### Elastic constant C12, Poisson's ratio, shear modulus and elastic constant C44 in a set of crystals of three elements

The table below lists elastic constant C12, Poisson's ratio, shear modulus and elastic constant C44 for 7 crystals of three elements, calculated with PET-OMat-S in UPET.

\begin{tabular}{lrrrr}
\hline
crystal & C12 (GPa) & Poisson's ratio & shear modulus (GPa) & C44 (GPa) \\
\hline
Ba2ZrTe4 (I4/mmm) & 16 & 0.341 & 13 & 9.08 \\
Ti2CuMo (P4/mmm) & 128 & 0.378 & 37 & 23.76 \\
Ge2SnPb (P-4m2) & 16 & 0.268 & 23 & 29.90 \\
InCo2Cu (P3m1) & 101 & 0.377 & 31 & 48.59 \\
GaInP2 (P-4m2) & 28 & 0.266 & 38 & 49.17 \\
TiRu2W (P4/mmm) & 147 & 0.311 & 108 & 120.96 \\
ZrVC2 (P-6m2) & 215 & 0.350 & 63 & 129.43 \\
\hline
\end{tabular}

Broadly, a higher shear modulus comes with a higher elastic constant C12 in this table, although the pattern is not strict. GaInP2 and Ti2CuMo go against this tendency. GaInP2 has the higher shear modulus (38 GPa against 37 GPa), yet its elastic constant C12 is lower (28 GPa against 128 GPa).